# Calculated minimum direct gaps of crystals that contain silicon

The table below holds the minimum direct gaps of 8 crystals that contain silicon, obtained from LDA calculations performed in VASP. Before the calculations, each crystal structure was relaxed with PBE. The mean atomic mass is not a calculated result but follows from the chemical formula.

```
crystal,structure,mean atomic mass (u),minimum direct gap (eV)
SiO2,P4_32_12,20.03,5.2
TiSi3C4,P3m1,22.52,1.3
TiSiC2,Cm,24.99,0.9
ZrSiGeO6,P2,31.99,4.3
ScInSiGeO7,P1,33.86,3.0
Si5Ge,Imm2,35.51,1.0
SiGe,P3m1,50.36,0.5
SiGe2,Pmn2_1,57.78,0.5
```

Crystals with a higher mean atomic mass tend to have a smaller minimum direct gap. Compared with TiSi3C4, ZrSiGeO6 has a higher mean atomic mass, 31.99 u against 22.52 u, and nevertheless a larger minimum direct gap, 4.3 eV against 1.3 eV. A mean minimum direct gap of 4.2 eV is found for the 3 crystals that contain oxygen, against 0.8 eV for all others.